**Band gap and effective hole mass across a set of crystals of space group P3m1**

Using GPAW with revPBE, the band gap and effective hole mass were calculated for 10 crystals of space group P3m1. The table below shows what came out. These calculations did not relax the structures themselves. The structures had already been relaxed with PBEsol. The mean atomic mass is given for reference. It follows from the formula and is not something the calculations produce.

| crystal | mean atomic mass (u) | band gap (eV) | hole mass (mₑ) |
|---|---|---|---|
| LaLuO3 | 72 | 4.20 | 1.2 |
| LaScO3 | 46 | 3.64 | 2.1 |
| LaAlO3 | 43 | 2.48 | 1.2 |
| GeSiC2 | 31 | 2.39 | 0.6 |
| MgZn2Se3 | 65 | 1.68 | 0.4 |
| SiSnC2 | 43 | 1.67 | 0.5 |
| Al3AsP2 | 36 | 1.41 | 0.3 |
| AlGaInP3 | 51 | 1.26 | 0.3 |
| SiPbC2 | 65 | 0.78 | 0.3 |
| GaBPN | 31 | 0.57 | 0.4 |

In this table, a larger effective hole mass mostly comes with a larger band gap. We should read this as a tendency, since not every pair of crystals follows it. We can see an exception when we compare GaBPN with Al3AsP2. GaBPN has the larger effective hole mass (0.4 mₑ against 0.3 mₑ), and yet its band gap of 0.57 eV is smaller than the 1.41 eV of Al3AsP2. We can split the table into two groups. The 3 crystals that contain lanthanum have an average band gap of 3.44 eV, and the other crystals average 1.39 eV.